Worked example: density of states near the Fermi level, distance to the site's neighbours and change in volume per atom of point defects in crystals that contain carbon

Using PBEsol as implemented in VASP, the density of states near the Fermi level, distance to the site's neighbours and change in volume per atom were calculated for 12 point defects in crystals that contain carbon. The results are shown below.

```
crystal    crystal structure                                        defect  DOS within 0.4 eV of the Fermi level (states/eV per atom)  mean distance to neighbours (Å)  change in volume (%)
In2CO                  P-6m2                    As-doped, cell of 32 atoms                                                       0.07                             2.56                 4.399
Si7C                   P-4m2                     N-doped, cell of 32 atoms                                                       0.12                             2.06                −0.222
HfC                   I4/mmm  25% N, +1% biaxial strain in the (001) plane                                                       0.18                             2.31                −0.706
MoSi3C4                 P3m1                     B-doped, cell of 32 atoms                                                       0.24                             1.93                 1.278
Zr2CN                   R-3m                    Ta-doped, cell of 28 atoms                                                       0.26                             2.25                −1.072
NbSiC2                    Pm                                        20% Ta                                                       0.32                             2.13                −0.070
HfTiCN                    Pm                                      12.5% Cl                                                       0.32                             2.46                 2.816
ZrTiCN                P4/mmm                    Pb-doped, cell of 32 atoms                                                       0.32                             2.46                 3.643
Lu6ZnSnC2             P4/mmm                    Si-doped, cell of 30 atoms                                                       0.42                             2.56                 4.707
TaMoC2                 P-6m2                                      11.1% Nb                                                       0.51                             2.26                −0.010
Zr3C2                   R-3c                                      16.7% Hf                                                       0.59                             2.29                −0.765
MoSiC2                 P-4m2                    Al-doped, cell of 32 atoms                                                       0.59                             2.03                −0.431
```

Splitting the table helps: the 3 crystals that contain molybdenum average 0.45 states/eV per atom in density of states near the Fermi level, while the others average 0.29 states/eV per atom. For this set, the density of states near the Fermi level and the change in volume per atom appear to be unrelated.